**Calculated mean nearest-neighbour distance, surface energy and minimum direct gap of films that contain aluminium**

For 17 films that contain aluminium, we calculated the mean nearest-neighbour distance, surface energy and minimum direct gap with r2SCAN, using VASP. The results are collected in the table below.

| crystal | crystal structure | film | mean nearest-neighbour distance (Å) | surface energy (J/m²) | minimum direct gap (eV) |
|---|---|---|---|---|---|
| AlIn2Sb3(100) | I-4m2 | 9.1 Å | 2.751 | 0.50 | 1.1 |
| AlSb(110) | zinc blende | 6.6 Å | 2.666 | 0.69 | 0.7 |
| SrAl2GaAs(11-20) | P3m1 | 8.5 Å | 2.647 | 0.63 | 0.4 |
| ZnAlSbTe(11-20) | R3m | 4.3 Å | 2.599 | 0.40 | 2.3 |
| AlIn2SbAs2(100) | Imm2 | 8.5 Å | 2.576 | 0.55 | 1.3 |
| Al2GaSb2As(010) | Imm2 | 12.7 Å | 2.531 | 0.67 | 1.0 |
| AlInAs2(11-20) | R3m | 8.4 Å | 2.485 | 0.65 | 1.7 |
| AlGa4As5(100) | Imm2 | 8.1 Å | 2.433 | 0.75 | 1.4 |
| Al3GaBiAs3(11-20) | R3m | 4.1 Å | 2.433 | 0.50 | 2.1 |
| AlP(11-20) | wurtzite | 11.6 Å | 2.332 | 0.95 | 2.2 |
| Al3SbPN(010) | Cm | 5.4 Å | 2.078 | 0.75 | 0.8 |
| Al3AsPN(010) | Imm2 | 3.7 Å | 2.075 | 0.73 | 1.6 |
| AlN(001) | rock salt | 10.1 Å | 2.006 | 1.55 | 3.9 |
| ScAlN2(010) | Cm | 10.1 Å | 1.901 | 1.80 | 2.9 |
| NbAlO4(001) | C2/m | 18.5 Å | 1.858 | 0.88 | 3.7 |
| Li5AlO4(010) | Pmmn | 9.6 Å | 1.821 | 1.15 | 3.7 |
| AlBN2(11-20) | R3m | 8.5 Å | 1.591 | 1.37 | 3.1 |

Of all the entries, AlN(001) reaches the largest minimum direct gap (3.9 eV), while SrAl2GaAs(11-20) has the smallest minimum direct gap (0.4 eV). The mean nearest-neighbour distance and the minimum direct gap largely run against each other here: a larger mean nearest-neighbour distance usually comes with a smaller minimum direct gap. Compare ZnAlSbTe(11-20) and Al3SbPN(010). ZnAlSbTe(11-20) has the larger mean nearest-neighbour distance, 2.599 Å against 2.078 Å, yet the minimum direct gap of ZnAlSbTe(11-20), at 2.3 eV, is larger than the 0.8 eV of Al3SbPN(010). Of the crystals listed, 6 contain antimony. Their minimum direct gap averages 1.2 eV, against 2.4 eV for the remaining ones.